### Crystals that contain aluminium: effective electron mass and volume per atom

The table lists effective electron mass and volume per atom for 8 crystals that contain aluminium, calculated with PBEsol+D3(BJ) in VASP.

```
crystal             structure  electron mass (mₑ)  volume per atom (Å³)
Al2In2SbAs3                Pm                0.05                 26.17
AlGa2As3               P6_3mc                0.06                 22.13
GaAlSb2                 P-4m2                0.12                 28.07
AlSbO3       cubic perovskite                0.15                 10.07
AlGa2N3                P6_3mc                0.22                 10.88
Al4As3P                 P-43m                0.29                 21.70
AlP               zinc blende                0.31                 19.99
Al2O3                    R-3c                0.39                  8.44
```

- A larger volume per atom mostly goes with a smaller effective electron mass in this table.
- Al4As3P and AlSbO3 do not follow this tendency. Al4As3P has the larger volume per atom (21.70 Å³ against 10.07 Å³), but its effective electron mass is larger (0.29 mₑ against 0.15 mₑ).
- The largest effective electron mass in the table belongs to Al2O3 (0.39 mₑ), the smallest to Al2In2SbAs3 (0.05 mₑ).